Table of mean nearest-neighbour distance and surface energy for films that contain indium

The table below contains 8 films that contain indium, together with their mean nearest-neighbour distance and surface energy as calculated in the chgnet package with CHGNet 0.3.0.

```
crystal,crystal structure,film,mean nearest-neighbour distance (Å),surface energy (J/m²)
InAlN2(11-20),R3m,8.2 Å,1.932,0.833
AlGaIn2N4(11-20),P3m1,5.1 Å,1.936,0.822
MnInNi2(110),Heusler,4.2 Å,2.452,0.772
InP(110),zinc blende,12.6 Å,2.528,0.199
CuInS2(110),I-42d,3.9 Å,2.276,0.198
GaInSbAs(11-20),P3m1,6.6 Å,2.547,0.179
In2SbAs(11-20),P3m1,4.4 Å,2.655,0.149
AlIn2P3(10-10),P-3m1,6.5 Å,2.483,0.108
```

On the whole, a higher surface energy goes together with a smaller mean nearest-neighbour distance in this table. An exception is found in GaInSbAs(11-20) and AlIn2P3(10-10): although the surface energy of GaInSbAs(11-20) is higher (0.179 J/m² against 0.108 J/m²), its mean nearest-neighbour distance is larger than that of AlIn2P3(10-10) (2.547 Å against 2.483 Å).

The 3 crystals that contain aluminium have a mean surface energy of 0.588 J/m², while the others have a mean of 0.299 J/m². The surface energy is highest for InAlN2(11-20), at 0.833 J/m², and lowest for AlIn2P3(10-10), at 0.108 J/m².